# Calculated effective electron mass and band gap of crystals that contain iodine

Listed below are the effective electron mass and band gap of 6 crystals that contain iodine, as calculated using r2SCAN+D3(BJ) and the GPAW code. Prior to these calculations, the geometries were relaxed with r2SCAN.

| crystal | electron mass (mₑ) | band gap (eV) |
|---|---|---|
| CsCaIBr2 (P4/mmm) | 0.66 | 4.80 |
| Cs2IBr (P4/mmm) | 0.32 | 4.46 |
| Cu2HgI4 (I-42m) | 0.25 | 0.93 |
| CsCdIBr2 (P4/mmm) | 0.16 | 0.87 |
| CsPbIBr2 (P4/mmm) | 0.18 | 1.73 |
| CsGeIBr2 (P4/mmm) | 0.09 | 0.55 |

In general, a larger band gap is accompanied by a larger effective electron mass. An exception is CsPbIBr2: its band gap (1.73 eV) is larger than that of Cu2HgI4 (0.93 eV), yet its effective electron mass (0.18 mₑ) is smaller than that of Cu2HgI4 (0.25 mₑ). The band gap ranges from 0.55 eV for CsGeIBr2 to 4.80 eV for CsCaIBr2.